# Single layers: band gap and ionisation energy

This table holds band gap and ionisation energy for 15 single layers. The calculations used r2SCAN+D4 as implemented in VASP 6.6.1.

<table>
<tr><th>crystal</th><th>band gap (eV)</th><th>ionisation energy (eV)</th></tr>
<tr><td>CdCl2</td><td>4.67</td><td>8.4</td></tr>
<tr><td>BeCl2</td><td>6.57</td><td>8.0</td></tr>
<tr><td>SiS2</td><td>1.79</td><td>6.7</td></tr>
<tr><td>Bi2S3</td><td>1.42</td><td>6.6</td></tr>
<tr><td>Sb2S3</td><td>0.93</td><td>6.0</td></tr>
<tr><td>Sb2AsPS8</td><td>1.19</td><td>5.8</td></tr>
<tr><td>Bi2Te3</td><td>1.29</td><td>5.6</td></tr>
<tr><td>Sb2Se3</td><td>0.77</td><td>5.6</td></tr>
<tr><td>GaP</td><td>1.98</td><td>5.5</td></tr>
<tr><td>Sb2AsPSe8</td><td>0.73</td><td>5.4</td></tr>
<tr><td>Bi2Sb2Te3Se3</td><td>0.90</td><td>5.4</td></tr>
<tr><td>GaAs</td><td>0.71</td><td>5.4</td></tr>
<tr><td>Sb2Te3</td><td>0.91</td><td>5.1</td></tr>
<tr><td>Tl2O</td><td>1.23</td><td>5.0</td></tr>
<tr><td>Rb2O</td><td>0.47</td><td>1.4</td></tr>
</table>

Where the band gap is larger, the ionisation energy is usually higher too. Not all crystals follow this. Tl2O has a larger band gap than Sb2Se3, 1.23 eV against 0.77 eV. Its ionisation energy, 5.0 eV, is still lower than the 5.6 eV of Sb2Se3.